The table below lists the bulk modulus and band gap of 8 crystals with the antifluorite structure, which we calculate with B3LYP in the unnamed code. We take the mean atomic mass from the formula, not from the calculations.

| crystal | mean atomic mass (u) | bulk modulus (GPa) | band gap (eV) |
|---|---|---|---|
| K2Te | 69 | 13 | 3.22 |
| Rb2S | 68 | 16 | 3.35 |
| K2S | 37 | 18 | 3.56 |
| Na2Te | 58 | 19 | 3.23 |
| Na2S | 26 | 29 | 3.92 |
| Li2Se | 31 | 34 | 4.44 |
| Li2S | 15 | 41 | 4.94 |
| Be2C | 10 | 208 | 2.73 |

- For bulk modulus, the values run between 13 GPa for K2Te and 208 GPa for Be2C.
- The table shows a tendency for mean atomic mass to fall where bulk modulus rises.
- Compare Na2Te with K2S: Na2Te has the higher bulk modulus, 19 GPa against 18 GPa, while its mean atomic mass of 58 u is higher than the 37 u of K2S.